# Computed effective electron mass and band gap across crystals of two elements

For each of 14 crystals of two elements, the effective electron mass and band gap were calculated with PBEsol, using GPAW 26.7.0, and are entered in the table. Structures were relaxed beforehand with PBE.

```
crystal	structure	electron mass (mₑ)	band gap (eV)
FeS2	Pnnm	1.475	0.802
AlN	wurtzite	0.292	3.964
SiO2	P3_221	1.233	5.615
Al2O3	R-3c	0.371	5.683
TiO2	P3_221	1.173	3.324
Si7Ge	I-42m	0.322	0.402
MnO2	P4_2nm	1.243	0.343
Y2O3	R-3c	0.477	4.385
GeO2	P3_221	0.418	3.184
TiO2	C222_1	1.007	3.241
SnO2	C222_1	0.489	2.021
Sc2O3	R-3c	1.684	4.102
GeO2	C222_1	0.497	3.247
Si7Sn	I-42m	0.260	0.365
```

The largest effective electron mass in the table is that of Sc2O3 (1.684 mₑ), the smallest that of Si7Sn (0.260 mₑ). No clear trend links the band gap to the effective electron mass here.